Calculations with PBEsol, performed in VASP, yield the transverse speed of sound, Young's modulus and density of the 15 crystals that contain yttrium listed below.

```
crystal            transverse speed of sound (km/s)  Young's modulus (GPa)  density (g/cm³)
Y3Zn2Tl (P-3m1)                                 2.2                     90             7.12
YScC3N6 (Cm)                                    3.9                    130             3.30
YTi2S4I (P4/mmm)                                2.9                     80             3.72
YPd2Pb (Heusler)                                1.5                     72            10.83
YNb (WC type)                                   1.8                     59             6.72
YP (zinc blende)                                1.4                     19             3.30
YAl2Ga2InN6 (P1)                                3.8                    200             5.33
LaY3S4 (Pm-3m)                                  2.9                    117             5.16
Y2Ti4AgAuO12 (Pm)                               2.1                     72             6.24
Y2CuIr (P4/mmm)                                 2.2                    114             9.17
YAgSb2 (P4/nmm)                                 2.2                     98             7.79
Y3InN4 (Cmmm)                                   4.0                    261             6.53
La3YAs4 (Pm-3m)                                 2.7                    109             6.10
Lu2YB6 (R-3m)                                   4.6                    397             8.28
YGaO3 (R32)                                     3.3                    171             5.72
```

For the crystals in the table, the transverse speed of sound does not follow the density in any evident way.